We calculated mean nearest-neighbour distance and band gap for 14 films with (010) faces with r2SCAN, running VASP. The values follow.

| crystal | crystal structure | film | mean nearest-neighbour distance (Å) | band gap (eV) |
|---|---|---|---|---|
| Pb4Te2SeS(010) | C2/m | 8.8 Å | 2.8684 | 1.4 |
| TaWMo3(010) | Cm | 4.5 Å | 2.5631 | 0.0 |
| TaNbAs4(010) | Cm | 10.1 Å | 2.5628 | 0.0 |
| Al4GaAs5(010) | Cm | 4.0 Å | 2.3843 | 2.2 |
| NiSi(010) | Pmmn | 11.4 Å | 2.3029 | 0.0 |
| HfCoNiSi2(010) | C2/m | 3.7 Å | 2.2781 | 0.0 |
| Hf4NbC3N2(010) | Imm2 | 6.8 Å | 2.2008 | 0.0 |
| TaNbC2(010) | C2/m | 4.7 Å | 2.1680 | 0.0 |
| Sc2AlIn3N6(010) | C2/m | 4.8 Å | 2.1234 | 0.0 |
| WMo2C3(010) | Cm | 7.2 Å | 2.1145 | 0.0 |
| Ba2TaBiO6(010) | C2/m | 6.1 Å | 2.1048 | 3.4 |
| B3SbAs2(010) | Imm2 | 20.9 Å | 2.0975 | 0.2 |
| MgZn2CdO4(010) | Amm2 | 8.0 Å | 1.8450 | 0.0 |
| CrB4(010) | Pnnm | 10.9 Å | 1.7660 | 0.0 |

The largest mean nearest-neighbour distance is that of Pb4Te2SeS(010), at 2.8684 Å, and the smallest is that of CrB4(010), at 1.7660 Å. No clear link between band gap and mean nearest-neighbour distance appears here.